## Crystals of space group I4_1md: density and volume per atom

This table covers 13 crystals of space group I4_1md. Their density and volume per atom were calculated in SevenNet at the SevenNet-l3i5 level. The mean atomic mass column is taken from the formulas rather than computed.

```
crystal,density (g/cm³),volume per atom (Å³),mean atomic mass (u)
LaInSb,6.5,32.1,125.16
WMoN,13.3,12.2,97.93
LaGaGe,6.6,23.6,93.75
Ba2S3,4.1,29.9,74.17
Ga2TeS2,4.0,27.2,66.23
WSnO4,8.1,12.5,61.09
HfSnO4,7.9,12.7,60.20
ZrHfO4,8.0,11.5,55.62
NbN,8.0,11.1,53.46
HfVO4,7.0,11.6,48.90
TiTaO4,7.0,11.5,48.80
NbVO4,4.9,11.7,34.64
TiVO4,4.3,10.5,27.13
```

The largest volume per atom in the table belongs to LaInSb (32.1 Å³), the smallest to TiVO4 (10.5 Å³). Crystals with a higher mean atomic mass tend to have a larger volume per atom as well. WMoN runs against this trend: its mean atomic mass is higher than that of Ga2TeS2 (97.93 u against 66.23 u), yet its volume per atom, at 12.2 Å³, is smaller than the 27.2 Å³ of Ga2TeS2. The 7 crystals that contain oxygen have a mean volume per atom of 11.7 Å³, the others 22.7 Å³.